Below are calculated density and volume per atom for 17 crystals of space group R3m. The method throughout is PBE, and the code is VASP 6.6.1. Unlike the other columns, the mean atomic mass needs no calculation. The formula gives it.

| crystal | density (g/cm³) | mean atomic mass (u) | volume per atom (Å³) |
|---|---|---|---|
| AlGeSbH2 | 4.646 | 45 | 15.97 |
| PbSe | 7.881 | 143 | 30.15 |
| Mg2Zn3Te5 | 4.663 | 88 | 31.43 |
| Co8Si15 | 4.856 | 39 | 13.27 |
| Zr2B | 5.821 | 64 | 18.38 |
| InSe | 4.839 | 97 | 33.25 |
| Zn2Cl | 3.696 | 55 | 24.89 |
| Pr4Hg | 7.137 | 153 | 35.56 |
| Si4Cl | 2.414 | 30 | 20.33 |
| MgI2 | 3.907 | 93 | 39.40 |
| SiC | 3.170 | 20 | 10.50 |
| GaInSe | 5.525 | 88 | 26.40 |
| CaB2 | 2.603 | 21 | 13.12 |
| BaTiO3 | 5.728 | 47 | 13.52 |
| ZrC | 5.204 | 52 | 16.47 |
| Be2Se3 | 4.634 | 51 | 18.27 |
| SbAs | 6.098 | 98 | 26.78 |

There is a trend here. As the density goes up, the mean atomic mass tends to go up too. Expect some exceptions. Not every pair follows the trend. For BaTiO3 the density is 5.728 g/cm³ and the mean atomic mass is 47 u. For MgI2 they are 3.907 g/cm³ and 93 u. So BaTiO3 has the higher density, but its mean atomic mass is lower. The lower density of MgI2 comes from roomier packing alone. Its volume per atom is 39.40 Å³, against 13.52 Å³ for BaTiO3. This outweighs its heavier atoms.

Expect PBE to give volumes slightly above measurement. The densities will be slightly below.